**Calculated band gap, surface energy and mean nearest-neighbour distance of films with (11-20) faces that contain antimony**

Calculated band gap, surface energy and mean nearest-neighbour distance are given for 8 films with (11-20) faces that contain antimony, using LDA as implemented in SIESTA 5.4.2.

```
crystal          crystal structure   film  band gap (eV)  surface energy (J/m²)  mean nearest-neighbour distance (Å)
GaInBiSb(11-20)                R3m  9.1 Å          0.473                   0.46                                 2.72
ZnSnSb2(11-20)                 R3m  8.9 Å          0.000                   0.62                                 2.68
GaInSb2(11-20)                P3m1  4.4 Å          1.276                   0.47                                 2.64
InSb(11-20)               wurtzite  9.2 Å          1.068                   0.48                                 2.79
VGe2Sb(11-20)                  R3m  5.5 Å          0.000                   0.76                                 2.50
ZnSiSb2(11-20)                P3m1  4.3 Å          0.843                   0.53                                 2.51
CaZn2Sb2(11-20)              P-3m1  4.4 Å          1.456                   0.65                                 2.71
GeSnSb2(11-20)                 R3m  4.8 Å          0.000                   0.42                                 2.81
```

In general, mean nearest-neighbour distance falls as surface energy rises in this set. For CaZn2Sb2(11-20) and GaInSb2(11-20), the trend is reversed: 0.65 J/m² against 0.47 J/m² in surface energy, but 2.71 Å against 2.64 Å in mean nearest-neighbour distance, so the mean nearest-neighbour distance of CaZn2Sb2(11-20) is larger.

Among all entries, VGe2Sb(11-20) has the highest surface energy at 0.76 J/m², while GeSnSb2(11-20) has the lowest at 0.42 J/m². The 3 crystals that contain indium have a mean surface energy of 0.47 J/m², the others 0.60 J/m².